Here we compare 9 antimony-doped crystals. We calculate their substitution energy, maximum gap near the Fermi level and maximum atomic spin moment with r2SCAN, using GPAW 26.7.0.

```json
[
  {"crystal": "Al2Se3", "crystal structure": "R3", "defect": "Sb-doped, cell of 40 atoms", "substitution energy (eV)": 1.961, "max. gap near the Fermi level (eV)": 1.7, "max. spin moment of an atom (μB)": 0.054},
  {"crystal": "MnS", "crystal structure": "R-3m", "defect": "Sb-doped, cell of 28 atoms", "substitution energy (eV)": 3.681, "max. gap near the Fermi level (eV)": 0.9, "max. spin moment of an atom (μB)": 4.254},
  {"crystal": "Zn2CdS3", "crystal structure": "P3m1", "defect": "Sb-doped, cell of 24 atoms", "substitution energy (eV)": 3.194, "max. gap near the Fermi level (eV)": 1.3, "max. spin moment of an atom (μB)": 0.231},
  {"crystal": "SnS2", "crystal structure": "–", "defect": "Sb-doped, sheet, cell of 36 atoms", "substitution energy (eV)": 2.530, "max. gap near the Fermi level (eV)": 1.0, "max. spin moment of an atom (μB)": 0.212},
  {"crystal": "PbF2", "crystal structure": "fluorite", "defect": "Sb-doped, cell of 24 atoms", "substitution energy (eV)": 2.782, "max. gap near the Fermi level (eV)": 2.3, "max. spin moment of an atom (μB)": 0.319},
  {"crystal": "Ba2ZnGe2O7", "crystal structure": "P-42_1m", "defect": "Sb-doped, cell of 24 atoms", "substitution energy (eV)": 2.483, "max. gap near the Fermi level (eV)": 1.6, "max. spin moment of an atom (μB)": 0.157},
  {"crystal": "ZrHfGe2O8", "crystal structure": "I-4", "defect": "Sb-doped, cell of 24 atoms", "substitution energy (eV)": 2.875, "max. gap near the Fermi level (eV)": 2.5, "max. spin moment of an atom (μB)": 0.236},
  {"crystal": "MgCd2Se3", "crystal structure": "Cmc2_1", "defect": "Sb-doped, cell of 24 atoms", "substitution energy (eV)": 4.155, "max. gap near the Fermi level (eV)": 0.4, "max. spin moment of an atom (μB)": 0.290},
  {"crystal": "BeS", "crystal structure": "zinc blende", "defect": "Sb-doped, cell of 54 atoms", "substitution energy (eV)": 5.063, "max. gap near the Fermi level (eV)": 2.1, "max. spin moment of an atom (μB)": 0.239}
]
```

The maximum atomic spin moment ranges from 0.054 μB for Sb-doped Al2Se3 to 4.254 μB for Sb-doped MnS. Where the substitution energy is higher, the maximum atomic spin moment tends to be larger too. The tendency fails for Sb-doped Zn2CdS3 against Sb-doped PbF2: the substitution energy of Sb-doped Zn2CdS3 is higher (3.194 eV versus 2.782 eV), and still its maximum atomic spin moment is smaller (0.231 μB versus 0.319 μB). The trend fails for Sb-doped BeS and Sb-doped MnS too. Here Sb-doped BeS carries the higher substitution energy (5.063 eV against 3.681 eV), while the maximum atomic spin moment of Sb-doped BeS, 0.239 μB, is smaller than the 4.254 μB of Sb-doped MnS.

These are neutral defects. Their energies use the pure elements as the reservoir for exchanged atoms.